Band gap and maximum atomic spin moment of single layers that contain chlorine

For 9 single layers that contain chlorine, the band gap and maximum atomic spin moment were calculated with r2SCAN using GPAW, and the results are given below. These calculations started from structures that had already been relaxed with PBEsol.

\begin{tabular}{lrr}
\hline
crystal & band gap (eV) & max. spin moment of an atom (μB) \\
\hline
NiICl & 0.9 & 1.5 \\
MnPbI2Cl2 & 2.9 & 4.4 \\
CrClO & 1.7 & 2.7 \\
IrRuCl6 & 0.5 & 0.8 \\
CrCl3 & 2.6 & 2.8 \\
NiBrCl & 1.9 & 1.6 \\
CrBr2Cl & 2.3 & 2.8 \\
TiCl3 & 0.3 & 0.8 \\
Ti2Br3Cl3 & 0.4 & 0.8 \\
\hline
\end{tabular}

As a tendency, the maximum atomic spin moment was larger for crystals with a larger band gap. One exception was NiBrCl: its band gap was larger than that of CrClO (1.9 eV against 1.7 eV), yet its maximum atomic spin moment was smaller (1.6 μB against 2.7 μB). The calculated band gap was largest for MnPbI2Cl2 (2.9 eV) and smallest for TiCl3 (0.3 eV).